**Crystals of four elements: maximum zone-centre phonon frequency without LO shift, formation energy and minimum optical phonon frequency**

For 9 crystals of four elements, the maximum zone-centre phonon frequency without LO shift, formation energy and minimum optical phonon frequency were calculated with MACE-MPA-0, using MACE 0.3.16, and the results are collected in the following table.

\begin{tabular}{lrrrr}
\hline
crystal & structure & max. phonon at Γ, no LO shift (cm⁻¹) & formation energy (eV/atom) & min. optical phonon at Γ (cm⁻¹) \\
\hline
ZrTiSiGe & Pm & 331 & -0.74 & 119 \\
La2AlRuO6 & R-3 & 614 & -2.83 & 59 \\
Ta4InTe4Se4 & F-43m & 204 & -0.57 & 45 \\
MgZn2Cd2O5 & C2/m & 467 & -1.54 & 31 \\
K2TaNbSe6 & Pmm2 & 289 & -0.83 & 18 \\
Sr2HfRuO6 & I4/m & 730 & -2.73 & -36 \\
K2NbSbO6 & Pmm2 & 748 & -2.13 & -108 \\
CsAgGe2Cl6 & P4/mmm & 270 & -0.98 & -115 \\
ScTiIn2O6 & I4/m & 740 & -2.35 & -208 \\
\hline
\end{tabular}

The highest formation energy is found for Ta4InTe4Se4 and the lowest for La2AlRuO6. A tendency can be seen in the table: a higher maximum zone-centre phonon frequency without LO shift mostly comes with a lower formation energy. An exception is K2NbSbO6. Its maximum zone-centre phonon frequency without LO shift of 748 cm⁻¹ exceeds the 614 cm⁻¹ of La2AlRuO6, but its formation energy, -2.13 eV/atom, is higher than that of La2AlRuO6, -2.83 eV/atom. Of the crystals in the table, 5 contain oxygen. Their mean formation energy is -2.32 eV/atom, and that of the others -0.78 eV/atom. Negative entries in the phonon table should be read as imaginary frequencies. A structure that shows one is not stable in the form given.